Calculated volume per atom and isotopically pure lattice thermal conductivity at 300 K for crystals that contain selenium

The table below lists volume per atom and isotopically pure lattice thermal conductivity at 300 K for 12 crystals that contain selenium, calculated with PET-MAD-S 1.6+D3(BJ) in UPET 0.3.1. The mean atomic mass needs no calculation, since it follows from the formula of each crystal. Whether all of these crystals can be made is not something these calculations can tell. Some exist only on paper.

```
crystal,mean atomic mass (u),volume per atom (Å³),"lattice thermal conductivity at 300 K, single isotopes (W/(m K))"
BeSe (P-3m1),44,18.075,44
Be2SeS (P-4m2),32,15.509,124
TiPtSe2S2 (Cm),78,20.376,9
Na8Se3S (Pm-3m),38,24.390,4
HfSe2 (CdI2 type),112,25.091,6
Na4SeS (Pmmn),34,23.675,4
MoSeS (P-6m2),69,19.141,55
Zn2CdHgSe4 (R3m),95,25.451,1
BSe (P-3m1),45,15.691,140
Na8SeS3 (Pm-3m),30,22.988,5
Be8SeS7 (F-43m),23,14.519,87
ZnCd4Te3Se2 (R3m),106,30.680,3
```

On the whole, the isotopically pure lattice thermal conductivity at 300 K falls as the volume per atom rises: where the volume per atom is larger, the isotopically pure lattice thermal conductivity at 300 K is mostly lower. For HfSe2 and Na4SeS the order is different: HfSe2 has the larger volume per atom (25.091 Å³ versus 23.675 Å³), while its isotopically pure lattice thermal conductivity at 300 K (6 W/(m K)) is higher than that of Na4SeS (4 W/(m K)). For the 3 entries that contain beryllium, the mean isotopically pure lattice thermal conductivity at 300 K is 85 W/(m K). The remaining entries give 25 W/(m K). BSe has the highest isotopically pure lattice thermal conductivity at 300 K here, at 140 W/(m K), and Zn2CdHgSe4 the lowest, at 1 W/(m K).